Computed density and volume per atom of crystals of space group P-4m2

For 10 crystals of space group P-4m2, the density and volume per atom were computed at the PBEsol level with Quantum ESPRESSO. The values are given in the table.

| crystal | density (g/cm³) | volume per atom (Å³) |
|---|---|---|
| Hf4Si2GeSnO16 | 7.29 | 11.6 |
| Mo8N5 | 9.50 | 11.3 |
| CuInS2 | 4.87 | 20.7 |
| Ni3Pt3Sn2 | 14.44 | 14.4 |
| La2FeCoSi2 | 6.50 | 19.1 |
| Ca2SeS | 2.47 | 32.2 |
| ZrSiSe4 | 5.42 | 22.2 |
| MgGeP2 | 3.02 | 21.8 |
| SiGeSn2C4 | 6.01 | 13.3 |
| CsZrAuN2 | 7.02 | 21.3 |

Among these crystals, the volume per atom was largest for Ca2SeS, with 32.2 Å³, and smallest for Mo8N5, with 11.3 Å³. The data showed a general tendency for the density to be lower where the volume per atom was larger. One deviation concerned Ni3Pt3Sn2 and Hf4Si2GeSnO16. Although Ni3Pt3Sn2 had the larger volume per atom, with 14.4 Å³ against 11.6 Å³, its density (14.44 g/cm³) was higher than that of Hf4Si2GeSnO16 (7.29 g/cm³). The higher density of Ni3Pt3Sn2 compared with Hf4Si2GeSnO16, despite its larger volume per atom, followed from its greater mean atomic mass, 124.8 u against 50.7 u. Density equals mean atomic mass over volume per atom, so the heavier atoms more than offset the larger volume. The mean volume per atom was 13.1 Å³ among the 3 crystals that contain tin and 21.2 Å³ among the others.